Results for crystals that contain germanium: band gaps

This table collects calculated band gaps for 19 crystals that contain germanium, obtained with RPBE in ABINIT. The crystal structures were relaxed beforehand with a different method, PBEsol. Values of mean atomic mass follow from each formula and are not outputs of the calculations.

```json
[
  {"crystal": "Si3GeO8", "structure": "Pmmm", "band gap (eV)": 3.98, "mean atomic mass (u)": 23.74},
  {"crystal": "Si3GeO8", "structure": "C2", "band gap (eV)": 5.00, "mean atomic mass (u)": 23.74},
  {"crystal": "GeSiO3", "structure": "cubic perovskite", "band gap (eV)": 2.60, "mean atomic mass (u)": 29.74},
  {"crystal": "TiGe3O8", "structure": "C2/m", "band gap (eV)": 1.83, "mean atomic mass (u)": 32.81},
  {"crystal": "Si7Ge", "structure": "Pmm2", "band gap (eV)": 0.58, "mean atomic mass (u)": 33.65},
  {"crystal": "TiGeO3", "structure": "cubic perovskite", "band gap (eV)": 2.19, "mean atomic mass (u)": 33.70},
  {"crystal": "Si4Ge", "structure": "R3m", "band gap (eV)": 0.59, "mean atomic mass (u)": 36.99},
  {"crystal": "GeSnO4", "structure": "Cmmm", "band gap (eV)": 1.08, "mean atomic mass (u)": 42.56},
  {"crystal": "HfGe3O8", "structure": "C2/m", "band gap (eV)": 2.14, "mean atomic mass (u)": 43.70},
  {"crystal": "GeSnO3", "structure": "cubic perovskite", "band gap (eV)": 1.90, "mean atomic mass (u)": 47.87},
  {"crystal": "SiGe", "structure": "I-4m2", "band gap (eV)": 0.00, "mean atomic mass (u)": 50.36},
  {"crystal": "SiGe", "structure": "P3m1", "band gap (eV)": 0.52, "mean atomic mass (u)": 50.36},
  {"crystal": "HfGeO4", "structure": "Cmmm", "band gap (eV)": 1.82, "mean atomic mass (u)": 52.52},
  {"crystal": "HfGeO3", "structure": "cubic perovskite", "band gap (eV)": 1.61, "mean atomic mass (u)": 59.82},
  {"crystal": "Hf3GeO8", "structure": "P-4m2", "band gap (eV)": 1.32, "mean atomic mass (u)": 61.34},
  {"crystal": "PbGeO3", "structure": "cubic perovskite", "band gap (eV)": 0.00, "mean atomic mass (u)": 65.57},
  {"crystal": "YbGeP2", "structure": "P3m1", "band gap (eV)": 0.00, "mean atomic mass (u)": 76.91},
  {"crystal": "Ge5Sn3", "structure": "P3m1", "band gap (eV)": 0.00, "mean atomic mass (u)": 89.91},
  {"crystal": "Ge5Pb3", "structure": "P3m1", "band gap (eV)": 0.00, "mean atomic mass (u)": 123.09}
]
```

Crystals with a higher mean atomic mass mostly have a smaller band gap, though not without exception. Compare GeSnO3 and Si7Ge: the mean atomic mass is 47.87 u for GeSnO3 and 33.65 u for Si7Ge, yet the band gap of GeSnO3, 1.90 eV, is larger than that of Si7Ge, 0.58 eV. The mean band gap is 2.12 eV among the 12 crystals that contain oxygen and 0.24 eV among the others.